# Density, mean nearest-neighbour distance and formation energy across a set of crystals that contain titanium

Each row of the table is one of 13 crystals that contain titanium, and the columns give the density, mean nearest-neighbour distance and formation energy. These values were obtained by calculation with SevenNet-l3i5 in SevenNet.

```
crystal     structure  density (g/cm³)  mean nearest-neighbour distance (Å)  formation energy (eV/atom)
TiGe2SnO6        Amm2              5.0                                1.917                      -1.692
Ti3NbO8          P2/m              4.5                                1.989                      -2.871
Gd2TiAlO6       Fm-3m              7.3                                2.037                      -3.113
ZrTiPb2O6        I4mm              7.6                                2.055                      -2.364
TiSO             Cmmm              3.7                                2.121                      -1.940
Ti7CrN8         P-3m1              5.4                                2.129                      -1.410
ZrTi3N4         Pm-3m              5.8                                2.182                      -1.691
Ti3AlN          Pm-3m              4.4                                2.236                      -1.000
TiSnO2           R-3m              4.8                                2.254                      -2.060
Ti4PtSi3           Pm              6.2                                2.528                      -0.818
TiTaSi2Ge2         C2              7.7                                2.602                      -0.427
TiCuRu2        P4/mmm              9.3                                2.625                      -0.320
Zr2TiGe       Heusler              6.4                                2.947                      -0.300
```

The highest formation energy belongs to Zr2TiGe (-0.300 eV/atom), the lowest to Gd2TiAlO6 (-3.113 eV/atom). Sort the rows by formation energy and the mean nearest-neighbour distance mostly climbs along with it, so a higher formation energy usually means a larger mean nearest-neighbour distance.

TiGe2SnO6 and ZrTiPb2O6 run against this tendency. TiGe2SnO6 has the higher formation energy of the two (-1.692 eV/atom and -2.364 eV/atom), while its mean nearest-neighbour distance is smaller (1.917 Å and 2.055 Å). A mean formation energy of -2.340 eV/atom for the 6 crystals that contain oxygen stands against -0.852 eV/atom for all the others.